Calculated mean nearest-neighbour distance and surface energy of films that contain platinum

The table below lists the mean nearest-neighbour distance and surface energy of 14 films that contain platinum, calculated with PET-OMat-S in UPET.

```
crystal          crystal structure    film  mean nearest-neighbour distance (Å)  surface energy (J/m²)
PtS(101)                  P4_2/mmc   9.0 Å                               2.2909                    0.8
PdPtSi2(100)                Pmn2_1   3.6 Å                               2.4353                    1.1
PdPtGe2(010)                Pmc2_1   6.1 Å                               2.4536                    1.3
Al6NiPt3(11-20)               P3m1   8.3 Å                               2.4973                    1.4
HfPtSi2(010)                Pmn2_1   5.7 Å                               2.5084                    1.4
Pt2Ge3(100)                   Pnma   8.2 Å                               2.4774                    1.5
NiPtSi2(100)                Pmn2_1  10.6 Å                               2.3302                    1.5
Zr2NiPt(010)                  Amm2   5.1 Å                               2.6599                    1.7
NiPt(10-10)                   R-3m   3.8 Å                               2.4922                    1.9
TiPtSi(001)                   Pnma   3.7 Å                               2.4767                    2.0
VNiPt(001)                    C2/c   8.5 Å                               2.5379                    2.0
AlCo2Pt(100)                I4/mmm   5.5 Å                               2.5368                    2.1
Ni3Pt2(001)                   C2/m   8.4 Å                               2.5096                    2.1
Hf4CdPt(100)                  C2/m   5.6 Å                               2.8615                    2.2
```

- A higher surface energy generally goes together with a larger mean nearest-neighbour distance in this table.
- The tendency does not hold for TiPtSi(001) and HfPtSi2(010). Although the surface energy of TiPtSi(001) is higher (2.0 J/m², compared with 1.4 J/m²), its mean nearest-neighbour distance of 2.4767 Å is smaller than the 2.5084 Å of HfPtSi2(010).
- The mean nearest-neighbour distance ranges from 2.2909 Å for PtS(101) to 2.8615 Å for Hf4CdPt(100).